## Band gap, mean nearest-neighbour distance and formation energy for crystals that contain aluminium

We calculated the band gap, mean nearest-neighbour distance and formation energy of 14 crystals that contain aluminium with r2SCAN+D3(BJ), using the unnamed plane-wave code, and the results are listed below. The mean atomic mass does not come out of the calculations but follows from the chemical formula.

```
crystal,structure,band gap (eV),mean nearest-neighbour distance (Å),mean atomic mass (u),formation energy (eV/atom)
Ta2Al5Pt,P4/mmm,0.000,2.719,86,-0.321
AlGaCu2Te4,I-4,1.003,2.576,92,-0.351
Al2TeSe2,R-3m,0.000,2.558,68,-0.734
Al2Ga2GeSb2Te,C2,1.008,2.525,80,-0.221
Li3AlGa2Se3S3,Cm,1.202,2.510,43,-1.108
Al2In2As3P,Amm2,1.454,2.465,67,-0.485
Al3Ga2InAs6,P31m,1.347,2.457,65,-0.499
Al8Se5S3,P3m1,1.526,2.392,44,-0.897
Al2AsP,R3m,1.655,2.389,40,-0.658
AlGa2Ag3Se3S3,Cm,0.000,2.365,69,-0.299
Zn2AlAgS4,I-42m,2.488,2.304,49,-0.984
YScAlN3,P3m1,0.698,2.211,34,-1.766
AlGa2BP4,Pmm2,1.211,2.098,38,0.109
AlBPN,P-6m2,0.980,1.819,21,-0.555
```

Crystals with a larger mean nearest-neighbour distance tend to have a higher mean atomic mass as well, though not in every case. An example that breaks the pattern: Li3AlGa2Se3S3 (mean nearest-neighbour distance 2.510 Å, mean atomic mass 43 u) and AlGa2Ag3Se3S3 (mean nearest-neighbour distance 2.365 Å, mean atomic mass 69 u). Although the mean nearest-neighbour distance of Li3AlGa2Se3S3 is larger, its mean atomic mass is lower. Al2Ga2GeSb2Te and Li3AlGa2Se3S3 almost match in mean nearest-neighbour distance, at 2.525 Å and 2.510 Å, but differ clearly in mean atomic mass, at 80 u and 43 u. The mean nearest-neighbour distance ranges from 1.819 Å for AlBPN up to 2.719 Å for Ta2Al5Pt.

Some of these crystals exist only on paper, and calculations of this kind do not show whether they can be made.